Data on lattice parameter a, band gap and elastic constant C12 for crystals with the half-Heusler structure that contain phosphorus

Listed below are 9 crystals with the half-Heusler structure that contain phosphorus with their lattice parameter a, band gap and elastic constant C12, all calculated with PBEsol in GPAW.

| crystal | a (Å) | band gap (eV) | C12 (GPa) |
|---|---|---|---|
| VFeP | 5.299 | 0.3 | 162.06 |
| TiCoP | 5.397 | 1.4 | 135.64 |
| ZnCuP | 5.600 | 0.0 | 94.68 |
| ScNiP | 5.615 | 0.6 | 93.88 |
| ZrCoP | 5.639 | 1.3 | 115.36 |
| LiZnP | 5.686 | 1.2 | 40.06 |
| LuNiP | 5.791 | 0.5 | 85.80 |
| MgAgP | 6.044 | 0.0 | 83.53 |
| NaZnP | 6.052 | 0.6 | 27.65 |

Close in elastic constant C12, at 94.68 GPa and 93.88 GPa, the crystals ZnCuP and ScNiP still differ markedly in band gap, with 0.0 eV and 0.6 eV. Comparing elastic constant C12 with band gap across the entries reveals no clear pattern.